# Computed effective hole mass, transverse speed of sound and estimated Vickers hardness across crystals that contain phosphorus

We report the effective hole mass, transverse speed of sound and estimated Vickers hardness of 13 crystals that contain phosphorus. The values were obtained from PBEsol calculations in VASP 6.6.1. Unlike the other columns, the mean atomic mass was not calculated but taken from the formula.

| crystal | structure | hole mass (mₑ) | transverse speed of sound (km/s) | mean atomic mass (u) | estimated Vickers hardness (GPa) |
|---|---|---|---|---|---|
| B5SbAs2P2 | Imm2 | 0.26 | 5.147 | 38.76 | 19.00 |
| Al6P5N | P31m | 0.43 | 4.442 | 27.56 | 7.45 |
| Al5GaAsPN4 | P3 | 0.53 | 4.377 | 30.55 | 10.71 |
| Al5AsP4 | I-4 | 0.33 | 4.096 | 33.37 | 6.71 |
| Al3InP4 | P-43m | 0.35 | 3.674 | 39.96 | 6.27 |
| Al2SbP | R3m | 0.22 | 3.180 | 51.67 | 5.32 |
| Al4Sb2AsP | Pm | 0.32 | 3.029 | 57.17 | 5.22 |
| Al2In2AsP3 | Pm | 0.21 | 3.010 | 56.43 | 5.47 |
| Al4Sb2AsP | Cm | 0.21 | 3.009 | 57.17 | 5.12 |
| GaIn3P4 | P-4m2 | 0.14 | 2.774 | 67.26 | 5.41 |
| Al3In3SbAs3P2 | P31m | 0.16 | 2.630 | 69.49 | 4.74 |
| InP | zinc blende | 0.11 | 2.606 | 72.90 | 4.89 |
| AlIn2As2P | Imm2 | 0.11 | 2.595 | 72.91 | 4.86 |

On the whole, the transverse speed of sound and the mean atomic mass move in opposite directions, with a higher transverse speed of sound mostly matching a lower mean atomic mass. B5SbAs2P2 and Al5GaAsPN4 run against this tendency. B5SbAs2P2 has the higher transverse speed of sound of the two (5.147 km/s against 4.377 km/s), yet its mean atomic mass is higher (38.76 u against 30.55 u). The highest transverse speed of sound in the table belongs to B5SbAs2P2, at 5.147 km/s, and the lowest transverse speed of sound to AlIn2As2P, at 2.595 km/s.

These calculations do not establish that every crystal considered here can be made. Some are known only on paper.